This data set lists the ionisation energy, band gap and electron affinity of 10 sheets that contain selenium, all calculated with LDA in VASP 6.6.1. The calculations use structures that had first been relaxed with PBE+D3(BJ).

\begin{tabular}{lrrrr}
\hline
crystal & form & ionisation energy (eV) & band gap (eV) & electron affinity (eV) \\
\hline
TiSnSe4 & 2 layers & 5.71 & 0.00 & 5.67 \\
SnSe2 & 3 layers & 6.12 & 0.54 & 5.58 \\
ZrHfSe4 & 2 layers & 5.66 & 0.21 & 5.46 \\
Bi2Se2S & 3 layers & 5.76 & 0.32 & 5.44 \\
ZrHf2Se6 & single layer & 5.69 & 0.35 & 5.34 \\
PtSnSe2S2 & 3 layers & 5.51 & 0.31 & 5.20 \\
PtSe2 & single layer & 5.89 & 1.27 & 4.62 \\
GaSe & turned 180°, Se over a hollow & 5.66 & 1.27 & 4.40 \\
MoSe2 & 4 layers & 5.19 & 0.80 & 4.39 \\
As2Se3 & 3 layers & 5.25 & 0.93 & 4.32 \\
\hline
\end{tabular}

In most cases, a crystal whose ionisation energy is higher also has an electron affinity that is larger, although there are exceptions. PtSe2 and ZrHfSe4 go against this tendency. The ionisation energy of PtSe2 (5.89 eV) is higher than that of ZrHfSe4 (5.66 eV), yet its electron affinity (4.62 eV) is smaller than the electron affinity of ZrHfSe4 (5.46 eV). The ionisation energy ranges from 5.19 eV for MoSe2 to 6.12 eV for SnSe2.